**Films with (110) faces and their electron affinity, band gap and ionisation energy**

So what we're looking at is electron affinity, band gap and ionisation energy for 9 films with (110) faces, all calculated with r2SCAN+D3(BJ)-ATM in the unnamed code.

```
crystal       crystal structure                   film  electron affinity (eV)  band gap (eV)  ionisation energy (eV)
CdGeAs2(110)              I-42d                 12.6 Å                    4.37          0.856                    5.23
InAgSe2(110)              I-42d                  6.4 Å                    4.14          1.751                    5.89
CuBSe2(110)               I-42d                  7.4 Å                    3.92          1.314                    5.24
MoO2(110)              fluorite                  8.7 Å                    3.39          0.811                    4.20
HfSiO4(110)            I4_1/amd                  7.0 Å                    3.30          4.875                    8.18
YSc2N3(110)                   –  9 Å, Y at the surface                    2.82          0.419                    3.24
Sc3InN4(110)             P4/mmm                  9.1 Å                    2.60          1.428                    4.03
NbN(110)                 I4_1md                 17.5 Å                    2.46          0.391                    2.85
C(110)                  diamond       13.8 Å, H-capped                    0.59          2.396                    2.99
```

For electron affinity, the two ends are CdGeAs2(110) at 4.37 eV and C(110) at 0.59 eV. There's a tendency here. Where the ionisation energy is higher, the electron affinity is usually larger as well. Not every crystal fits, though. HfSiO4(110) has an ionisation energy of 8.18 eV against 5.23 eV for CdGeAs2(110), but its electron affinity, at 3.30 eV, is smaller than the 4.37 eV of CdGeAs2(110).